We begin with a table of 11 crystals that contain cadmium and their Debye temperature and isotopically pure lattice thermal conductivity at 300 K. The values come from calculations with PBEsol, carried out in the unnamed code. We should keep in mind that the mean atomic mass is taken from the formula. It is not a calculated result.

<table>
<tr><th>crystal</th><th>elastic Debye temperature (K)</th><th>mean atomic mass (u)</th><th>lattice thermal conductivity at 300 K, single isotopes (W/(m K))</th></tr>
<tr><td>TlCd2AgSe4 (I-42m)</td><td>164</td><td>106.62</td><td>3</td></tr>
<tr><td>CdHgSeS (Pmm2)</td><td>171</td><td>106.01</td><td>2</td></tr>
<tr><td>MgCd4Te3Se2 (R3m)</td><td>172</td><td>101.47</td><td>4</td></tr>
<tr><td>CdPb3Te2Se2 (R3m)</td><td>172</td><td>143.39</td><td>1</td></tr>
<tr><td>GaCd2AgSe4 (I-42m)</td><td>195</td><td>89.79</td><td>2</td></tr>
<tr><td>Zn3CdTe2Se2 (P3m1)</td><td>213</td><td>90.21</td><td>4</td></tr>
<tr><td>ZnCdSe2 (P3m1)</td><td>216</td><td>83.93</td><td>4</td></tr>
<tr><td>Mg2Cd2TeS3 (R3m)</td><td>229</td><td>62.15</td><td>4</td></tr>
<tr><td>CdSnAsP (I2_12_12_1)</td><td>250</td><td>84.25</td><td>11</td></tr>
<tr><td>Mg2ZnCdS4 (P3m1)</td><td>289</td><td>44.33</td><td>9</td></tr>
<tr><td>Zn3CdO4 (P-4m2)</td><td>325</td><td>46.57</td><td>16</td></tr>
</table>

Among the crystals in the table, Zn3CdO4 has the highest Debye temperature (325 K), and TlCd2AgSe4 has the lowest Debye temperature (164 K). There is a tendency in the table for the mean atomic mass to be lower where the Debye temperature is higher. An exception is CdPb3Te2Se2. Its Debye temperature (172 K) is higher than that of CdHgSeS (171 K), while its mean atomic mass (143.39 u) is higher than that of CdHgSeS (106.01 u). If we take the 7 crystals that contain selenium, their mean Debye temperature is 186 K. For the remaining crystals it is 273 K.